Calculated refractive index at 589 nm, band gap, minimum optical phonon frequency and mean nearest-neighbour distance for crystals that contain barium

This table covers 6 crystals that contain barium. It shows refractive index at 589 nm, band gap, minimum optical phonon frequency and mean nearest-neighbour distance. These were computed with PBEsol, using VASP 6.6.1.

| crystal | structure | refractive index at 589 nm | band gap (eV) | min. optical phonon at Γ (cm⁻¹) | mean nearest-neighbour distance (Å) |
|---|---|---|---|---|---|
| BaW2O6 | P-31m | 1.746 | 0.000 | 67.17 | 2.051 |
| BaHfP2O8 | P-3m1 | 1.816 | 4.461 | -49.70 | 1.691 |
| BaHfAs2O8 | P-3m1 | 1.917 | 3.705 | -55.94 | 1.821 |
| BaHfN2O8 | P-3m1 | 1.952 | 3.111 | -157.35 | 1.540 |
| BaHfSb2O8 | P-3m1 | 2.074 | 2.366 | -72.19 | 1.971 |
| Ba3SnO4 | Amm2 | 2.659 | 1.545 | -245.02 | 2.420 |

As a rule, a higher minimum optical phonon frequency comes with a lower refractive index at 589 nm. The rule is not strict. Compare BaHfSb2O8 with BaHfN2O8. BaHfSb2O8 has the higher minimum optical phonon frequency: -72.19 cm⁻¹ against -157.35 cm⁻¹. Its refractive index at 589 nm is higher, though: 2.074 against 1.952. The highest refractive index at 589 nm in the table belongs to Ba3SnO4. The lowest belongs to BaW2O6. Going down a group gives this series: BaHfN2O8 1.952, BaHfP2O8 1.816, BaHfAs2O8 1.917, BaHfSb2O8 2.074. The refractive index at 589 nm shows no steady trend.

In this table, imaginary phonon frequencies are written as negative numbers. If any are present, the structure is not stable in this form. Calculations of this kind leave one question open: can all these crystals be made? Some exist only on paper.